# Formation energy and effective electron mass across crystals of four elements

This table holds formation energy and effective electron mass for 19 crystals of four elements. The values come from PBE calculations in VASP 6.6.1.

```
crystal,structure,formation energy (eV/atom),electron mass (mₑ)
MgZnIn4S8,F-43m,-0.708,0.13
AlGaInN3,Cc,-0.582,0.17
Cd3PbSe2S2,Pm,-0.551,0.18
Al2Ga3InN6,P-4m2,-0.644,0.19
MgPb4Te2Se3,R3m,-0.591,0.21
Lu2AlGa2N5,I4mm,-0.885,0.23
Y6ScInN8,P2/m,-1.478,0.24
Mg3ZnCd2O6,Cm,-1.888,0.24
Mg4Te2SeS,P4mm,-1.017,0.27
KAgIBr,R3m,-0.993,0.28
YSc4GaN6,P2/c,-1.497,0.31
NaLiSeS,P3m1,-0.830,0.35
Al2GaAsP2,P3m1,-0.520,0.35
KHf2BiO6,P4/mmm,-2.638,0.46
RbLaHf2O6,Amm2,-3.285,0.74
Hf4Te3SO20,Pm,-1.987,0.89
ZrAl2PbO6,I-42m,-2.556,0.99
Ba2WTeO8,I-4,-2.198,1.01
Ta2SbAsO8,Pnn2,-2.200,1.22
```

Al2GaAsP2 has the highest formation energy in the table (-0.520 eV/atom), and RbLaHf2O6 has the lowest (-3.285 eV/atom). The effective electron mass tends to be smaller where the formation energy is higher. One exception: Al2GaAsP2 has a higher formation energy than Lu2AlGa2N5 (-0.520 eV/atom against -0.885 eV/atom), while its effective electron mass is larger (0.35 mₑ against 0.23 mₑ). NaLiSeS and Mg3ZnCd2O6 also deviate. The formation energy of NaLiSeS is higher (-0.830 eV/atom against -1.888 eV/atom), but its effective electron mass, 0.35 mₑ, is larger than the 0.24 mₑ of Mg3ZnCd2O6. Mean formation energy: -2.393 eV/atom for the 7 crystals that contain oxygen, -0.858 eV/atom for the rest.